A table of sulfur vacancies in crystals that contain sulfur: defect formation energy and maximum shift of a host atom

What follows is a set of 11 sulfur vacancies in crystals that contain sulfur, with the defect formation energy and maximum shift of a host atom of each worked out by calculation with PET-MAD-S 1.6+D3(BJ) in UPET.

| crystal | crystal structure | defect | defect formation energy (eV) | max. shift of a host atom (Å) |
|---|---|---|---|---|
| W2Se3S | P3m1 | S vacancy, cell of 23 atoms | 4.17 | 0.04 |
| WMoSe2S2 | P3m1 | S vacancy (next to 3 Mo), cell of 23 atoms | 3.45 | 0.05 |
| WMoS4 | P-6m2 | S vacancy (next to 3 W), cell of 23 atoms | 3.73 | 0.05 |
| W2SeS3 | P3m1 | S vacancy (site 3 of 3), cell of 23 atoms | 3.86 | 0.06 |
| WMo3Se4S4 | Cm | S vacancy (site 3 of 4), cell of 23 atoms | 3.37 | 0.08 |
| W4SeS7 | – | S vacancy (site 1 of 3), sheet, cell of 35 atoms | 3.29 | 0.10 |
| Mg3Zn2S5 | I4/mmm | S vacancy (next to 4 Mg and 2 Zn), cell of 49 atoms | 3.24 | 0.24 |
| PtSnS4 | P2/m | S vacancy (next to 2 Pt and 1 Sn), −2.25% biaxial strain in the (001) plane, cell of 23 atoms | 2.15 | 0.27 |
| GaS | R-3m | S vacancy, cell of 27 atoms | 3.51 | 0.33 |
| InSb3S6 | R3m | S vacancy (site 1 of 6), cell of 29 atoms | 1.55 | 0.45 |
| Sn2SeS3 | P3m1 | S vacancy (site 1 of 3), cell of 23 atoms | 2.19 | 0.67 |

The maximum shift of a host atom spans the range from 0.04 Å for the S vacancy in W2Se3S to 0.67 Å for the S vacancy in Sn2SeS3. A larger maximum shift of a host atom tends to go with a lower defect formation energy in this table. One pair that breaks the pattern is the S vacancy in GaS and the S vacancy in W4SeS7. Although the S vacancy in GaS has a larger maximum shift of a host atom (0.33 Å, compared with 0.10 Å for the S vacancy in W4SeS7), its defect formation energy is higher (3.51 eV, compared with 3.29 eV). Those 6 crystals that contain tungsten come out at 0.06 Å for the mean maximum shift of a host atom, and the remaining crystals at 0.39 Å.